Below you'll find maximum gap near the Fermi level and change in volume per atom for 7 point defects in crystals that contain aluminium. These are calculated values. I used the unnamed code with r2SCAN.

| crystal | crystal structure | defect | max. gap near the Fermi level (eV) | change in volume (%) |
|---|---|---|---|---|
| Al2Ru | Fddd | 25% Si | 0.5 | −1.9 |
| Al6InSb7 | R3m | Ga-doped, cell of 56 atoms | 1.2 | −0.7 |
| Al2In2AsP3 | Pmm2 | Cd-doped, cell of 32 atoms | 1.7 | 1.3 |
| GaAlP2 | P3m1 | Sn-doped, cell of 36 atoms | 1.6 | 1.4 |
| Al4CO4 | Cmc2_1 | 6.25% S | 2.6 | 2.3 |
| AlAgS2 | P3m1 | 5.56% Te | 1.9 | 3.0 |
| Al2Ga3InN6 | Cm | S-doped, cell of 36 atoms | 2.0 | 4.2 |

Of all these crystals, S-doped Al2Ga3InN6 has the largest change in volume per atom and Al2Ru with 25% Si the smallest. The values are 4.2 % and −1.9 %. Maximum gap near the Fermi level and change in volume per atom tend to go together. Where the maximum gap near the Fermi level is larger, the change in volume per atom is usually larger too. The trend breaks for Cd-doped Al2In2AsP3 and Sn-doped GaAlP2. Their maximum gaps near the Fermi level are 1.7 eV and 1.6 eV, their changes in volume per atom 1.3 % and 1.4 %. So Cd-doped Al2In2AsP3 has the larger maximum gap near the Fermi level but a smaller change in volume per atom.